Table of mean nearest-neighbour distance and surface energy for films with (010) faces that contain sulfur

This table holds calculated mean nearest-neighbour distance and surface energy for 13 films with (010) faces that contain sulfur. The method is PET-OMat-S, the program UPET.

```
crystal         crystal structure    film  mean nearest-neighbour distance (Å)  surface energy (J/m²)
Ag2S(010)                    Cmcm  11.1 Å                                 2.42                  0.119
BaTiAg2S4(010)               I222   7.0 Å                                 2.44                  0.156
Ge2TeS(010)                    Cm   8.1 Å                                 2.50                  0.211
ZnBeTeS(010)                   Cm   7.7 Å                                 2.23                  0.215
Cd2SeS(010)                Pmc2_1   7.3 Å                                 2.58                  0.246
Zn3HgS4(010)                   Cm   7.9 Å                                 2.33                  0.259
TaTlS3(010)                  Pnma   5.2 Å                                 2.40                  0.273
NaLiS2(010)                  C2/m   4.6 Å                                 2.39                  0.335
CuBiS2(010)                  Pnma   5.8 Å                                 2.34                  0.340
InCuSeS(010)                   Cc  11.9 Å                                 2.37                  0.345
Pb6SeS5(010)                 C2/m  19.2 Å                                 2.87                  0.381
Cu2SnS3(010)                   Cc  17.1 Å                                 2.31                  0.395
Nb2GeS(010)                  Imm2   6.9 Å                                 2.52                  1.933
```

Here the mean nearest-neighbour distance says little about the surface energy. At 2.87 Å, the mean nearest-neighbour distance of Pb6SeS5(010) is the largest in the table. At 2.23 Å, that of ZnBeTeS(010) is the smallest.